Table of density and volume per atom for crystals that contain calcium

The density and volume per atom of 9 crystals that contain calcium follow. They were calculated with UPET, using PET-OMat-S. The mass column needs no calculation. The formula fixes it.

```
crystal       structure  density (g/cm³)  volume per atom (Å³)  mean atomic mass (u)
Rb2CaSnBrCl5       Amm2            2.797                34.846                  58.7
Ca2SbCl            P3m1            2.835                34.761                  59.3
Ca3MnReSe7         I4mm            4.931                25.656                  76.2
CaZnGeSe3           P-6            4.506                25.490                  69.2
Ca2Mg2CdCuS6       P31m            3.120                22.046                  41.4
CaMnZn           P4/nmm            4.120                21.548                  53.5
Sr3CaO4           Pm-3m            4.524                16.834                  45.9
Ca4GeN4          P2_1/c            3.380                15.775                  32.1
SrCa3O4           Pm-3m            3.730                15.129                  34.0
```

There is a positive tendency. Where the volume per atom is larger, the mean atomic mass is mostly higher too. Compare Rb2CaSnBrCl5 and Ca3MnReSe7. The volume per atom of Rb2CaSnBrCl5 is larger: 34.846 Å³ against 25.656 Å³. But its mean atomic mass is lower: 58.7 u against 76.2 u. The largest volume per atom belongs to Rb2CaSnBrCl5, at 34.846 Å³. The smallest volume per atom belongs to SrCa3O4, at 15.129 Å³.